The table lists 8 films that contain indium with their surface energy, mean nearest-neighbour distance and band gap. All values were calculated with PBEsol in Quantum ESPRESSO.

```
crystal         crystal structure    film  surface energy (J/m²)  mean nearest-neighbour distance (Å)  band gap (eV)
Al3In2As5(100)              I-4m2   8.3 Å                  0.678                                 2.48           0.95
YScIn2N4(010)                C2/m   8.3 Å                  2.142                                 2.21           0.00
InTe(101)                  I4/mcm  10.7 Å                  0.424                                 2.88           0.00
InNi(10-10)                P6/mmm   7.5 Å                  1.302                                 2.56           0.00
InAs(10-10)              wurtzite   3.7 Å                  0.421                                 2.60           1.36
Sc3InN4(110)               P4/mmm   4.5 Å                  1.167                                 2.14           1.12
LaInO3(100)                  Pnma   5.9 Å                  1.032                                 2.14           2.28
In2Cu(010)                   C2/m   3.5 Å                  0.737                                 2.57           0.00
```

The surface energy is highest for YScIn2N4(010) (2.142 J/m²) and lowest for InAs(10-10) (0.421 J/m²). In general, a higher surface energy goes with a smaller mean nearest-neighbour distance. An exception to the trend: InNi(10-10) has a higher surface energy than LaInO3(100) (1.302 J/m² against 1.032 J/m²), but a larger mean nearest-neighbour distance (2.56 Å against 2.14 Å).